## Calculated Drude plasma energy and volume per atom of crystals that contain silicon

This entry gives the calculated Drude plasma energy and volume per atom for 8 crystals that contain silicon, obtained with PBEsol in VASP 6.6.1.

```
crystal       structure  Drude plasma energy (eV)  volume per atom (Å³)
La2ZnSi            Amm2                       2.4                  25.3
TaVSi2            P-6m2                       3.6                  19.2
TiTaNbSi3          I4mm                       4.8                  16.4
IrMoSi     half-Heusler                       4.9                  16.3
YNi2Si2          I4/mmm                       5.0                  14.6
Ir3Si        Cu3Au type                       5.1                  13.7
LuNi2Si2         I4/mmm                       5.2                  14.1
Ta2Si3Ge           Amm2                       5.6                  14.8
```

The table shows a tendency for the Drude plasma energy to be lower when the volume per atom is larger. Against the trend, the Drude plasma energy of Ta2Si3Ge is higher than that of Ir3Si, 5.6 eV against 5.1 eV, although its volume per atom is larger, 14.8 Å³ against 13.7 Å³. At 25.3 Å³, the volume per atom of La2ZnSi is the largest in the table. The smallest volume per atom belongs to Ir3Si, with 13.7 Å³.